Maximum shift of a host atom and density of states near the Fermi level of sulfur interstitials

The maximum shift of a host atom and density of states near the Fermi level of 8 sulfur interstitials were calculated with PBE+D3(BJ) in VASP 6.6.1, and the results are collected in the following table.

```
crystal	crystal structure	defect	max. shift of a host atom (Å)	DOS within 0.4 eV of the Fermi level (states/eV per atom)
Sn2TeSeS2	P3m1	S interstitial, cell of 25 atoms	0.460	0.3
PtSnSe2S2	P-3m1	S interstitial, cell of 25 atoms	0.483	0.1
TiS2	CdI2 type	S interstitial, +1.5% biaxial strain in the (0001) plane, cell of 28 atoms	1.023	0.2
TiMoS4	P-6m2	S interstitial, cell of 25 atoms	1.034	0.2
NbSnS4	P3m1	S interstitial, cell of 25 atoms	1.099	0.3
NbMo3S8	P-6m2	S interstitial, cell of 37 atoms	1.554	0.2
TiMo3S8	P-6m2	S interstitial, cell of 37 atoms	1.557	0.2
PtSeS	P3m1	S interstitial, cell of 28 atoms	1.642	0.3
```

- Sorting the crystals by maximum shift of a host atom leaves the density of states near the Fermi level scattered, so within this table the two are not clearly related.
- Taking the 3 crystals that contain tin as one group, we find a mean maximum shift of a host atom of 0.681 Å, and for all other crystals 1.362 Å.
- The maximum shift of a host atom ranges from 0.460 Å for the S interstitial in Sn2TeSeS2 up to 1.642 Å for the S interstitial in PtSeS.